## Table: mean nearest-neighbour distances of crystals that contain bismuth

Here are mean nearest-neighbour distances for 8 crystals that contain bismuth. None of these are measured. They were calculated with r2SCAN+D3(BJ) in the unnamed plane-wave code. Note on the mass column: it is taken from the formula, not from the calculations.

```
crystal      structure  mean nearest-neighbour distance (Å)  mean atomic mass (u)
MgBiSbO6        P4_2nm                               2.0060                  50.1
Bi2Sb2Te3S3         Pm                               2.7782                 114.0
VBiC2           P6_3mc                               2.0147                  71.0
LuBiO4          I4_1/a                               2.0704                  74.7
Bi3SbTe6            Cm                               3.0588                 151.4
Bi3SbTe6            Pm                               3.0554                 151.4
Bi2TeSe2            Cm                               2.9261                 140.7
Bi3SbTe3Se3         Cm                               2.9122                 136.8
```

Mean nearest-neighbour distance and mean atomic mass tend to go together. Where the mean nearest-neighbour distance is larger, the mean atomic mass is usually higher too. The largest mean nearest-neighbour distance in the table belongs to Bi3SbTe6 (Cm). The smallest belongs to MgBiSbO6.